**Formation energy and mean nearest-neighbour distance for crystals of two elements**

This table collects 10 crystals of two elements together with their formation energy and mean nearest-neighbour distance. The values come from calculations with PBEsol, run in CP2K. The mean atomic mass is worked out from the formula, not from the calculations.

```
crystal   structure  formation energy (eV/atom)  mean atomic mass (u)  mean nearest-neighbour distance (Å)
PbSb         P4/mmm                        0.10                 164.5                                 3.16
Co3Pt    Cu3Au type                       -0.05                  93.0                                 2.56
V7Co         I4/mmm                       -0.11                  51.9                                 2.51
Nb3Sn         Pm-3n                       -0.12                  99.4                                 2.73
NbTe4        P4/mcc                       -0.29                 120.7                                 2.90
MnPt         P4/mmm                       -0.38                 125.0                                 2.69
Co2Si      P6_3/mmc                       -0.38                  48.7                                 2.29
Zr6C5          C2/m                       -0.93                  55.2                                 2.26
Ta2O5        I4/mmm                       -2.84                  63.1                                 1.90
TiO2       fluorite                       -2.91                  26.6                                 2.07
```

Crystals with a larger mean nearest-neighbour distance mostly have a higher mean atomic mass as well. Here is one case that does not fit: the mean nearest-neighbour distance is 2.29 Å for Co2Si and 1.90 Å for Ta2O5, while the mean atomic mass is 48.7 u for Co2Si and 63.1 u for Ta2O5, so Co2Si has the lower mean atomic mass of the two. The largest mean nearest-neighbour distance belongs to PbSb (3.16 Å), and the smallest to Ta2O5 (1.90 Å).